# Table of defect formation energy and density of states near the Fermi level for point defects in crystals that contain molybdenum

I ran PBE+D3(BJ) calculations in VASP for 6 point defects in crystals that contain molybdenum, and the table collects the resulting defect formation energy and density of states near the Fermi level.

| crystal | crystal structure | defect | defect formation energy (eV) | DOS within 0.4 eV of the Fermi level (states/eV per atom) |
|---|---|---|---|---|
| NbMoSe2S2 | P-6m2 | Se-on-S antisite, cell of 24 atoms | 0.37 | 0.40 |
| TiMoSe3S | P3m1 | S vacancy, cell of 23 atoms | 3.70 | 0.37 |
| TiMoSe2S2 | P3m1 | S vacancy (next to 3 Ti), cell of 23 atoms | 2.29 | 0.29 |
| NbMoS4 | P-6m2 | Nb vacancy, cell of 23 atoms | 5.73 | 0.28 |
| ReMoS4 | Pmma | Re-on-Mo antisite, cell of 24 atoms | 1.57 | 0.41 |
| ReMo3S8 | Pmm2 | Mo vacancy (site 2 of 3), cell of 23 atoms | 4.72 | 0.37 |

If you compare densities of states near the Fermi level and defect formation energies, the crystals with the higher densities of states near the Fermi level mostly have the lower defect formation energies. The Mo vacancy in ReMo3S8 and the S vacancy in TiMoSe2S2 are a case where the trend breaks. Although the Mo vacancy in ReMo3S8 has the higher density of states near the Fermi level, at 0.37 states/eV per atom versus 0.29 states/eV per atom, its defect formation energy is higher, at 4.72 eV versus 2.29 eV. Averaged over the 3 entries that contain selenium, the defect formation energy is 2.12 eV, compared with 4.01 eV for the remaining ones. Atoms are exchanged with the pure elements in these defect energies, and all defects are neutral.